## Table of net spin moment per atom and volume per atom for crystals that contain iron

Using VASP with PBE, net spin moment per atom and volume per atom were computed for 10 crystals that contain iron, and these values make up the table below. Keep in mind that PBE usually overestimates volumes slightly, so the densities come out slightly too low.

| crystal | net moment per atom (μB) | volume per atom (Å³) |
|---|---|---|
| FePdB (Cm) | 0.79 | 10.7 |
| Mn8Fe4B (Fd-3m) | 0.76 | 12.0 |
| Fe4Pd (I4/mmm) | 2.22 | 12.7 |
| Hf2Fe3Si (P6_3/mmc) | 0.67 | 14.1 |
| YZrFe2Co2 (Imm2) | 0.81 | 14.9 |
| ZrAlFe (Amm2) | 0.41 | 15.9 |
| FePd2Ge2 (Pmma) | 0.00 | 16.1 |
| FeBiP (P2_1/c) | 0.00 | 18.2 |
| Ti4In5Fe2 (P2/m) | 0.00 | 18.3 |
| FePdSn2 (P6/mmm) | 0.57 | 19.7 |

Of all entries, FePdSn2 shows the largest volume per atom (19.7 Å³), while FePdB shows the smallest (10.7 Å³). Next, set volume per atom against net spin moment per atom. On the whole, the crystals with a larger volume per atom are those with a smaller net spin moment per atom. Compare FePdSn2 with FePd2Ge2. With 19.7 Å³ against 16.1 Å³, FePdSn2 has the larger volume per atom, and still its net spin moment per atom is larger: 0.57 μB against 0.00 μB.